Data: volume per atom, density, formation energy and band gap of crystals that contain indium

For each of 13 crystals that contain indium, the table gives volume per atom, density, formation energy and band gap. These are r2SCAN results obtained with VASP 6.6.1.

```
crystal      structure  volume per atom (Å³)  density (g/cm³)  formation energy (eV/atom)  band gap (eV)
AlInP2              Cm                22.925            3.689                     -0.5383          1.927
AlIn2P3           P3m1                23.873            4.052                     -0.4686          1.692
ZnIn2Te3Se          Cm                32.766            5.479                     -0.5567          1.008
ScAl2InN4         P2/m                10.136            5.524                     -1.1629          2.263
AlIn5Sb4AsN         Pm                29.179            5.582                     -0.1244          0.000
Sc3AlIn2N6        Pmm2                11.421            5.761                     -1.2261          1.467
Al2GaIn3N6        P3m1                13.135            5.817                     -0.6201          0.581
MgIn2O4         spinel                12.810            5.888                     -2.1683          2.576
InCuTe2            R3m                30.268            5.946                     -0.3210          0.000
InTlCu2Se4         I-4                25.154            6.290                     -0.4322          0.000
VIn3O6              R3                12.124            6.730                     -2.0251          0.174
InF3             Fm-3m                 9.773            7.298                     -2.3039          1.332
Lu3InPt3Sn2       Amm2                20.826           12.956                     -1.1260          0.000
```

Volume per atom: maximum 32.766 Å³ (ZnIn2Te3Se), minimum 9.773 Å³ (InF3). The table shows a tendency toward a higher formation energy in crystals with a larger volume per atom. ZnIn2Te3Se and InTlCu2Se4 depart from this. The volume per atom of ZnIn2Te3Se is larger (32.766 Å³ against 25.154 Å³), but its formation energy is lower (-0.5567 eV/atom against -0.4322 eV/atom). A further exception is MgIn2O4. Its volume per atom of 12.810 Å³ is larger than that of ScAl2InN4 (10.136 Å³), but its formation energy of -2.1683 eV/atom is lower than the -1.1629 eV/atom of ScAl2InN4.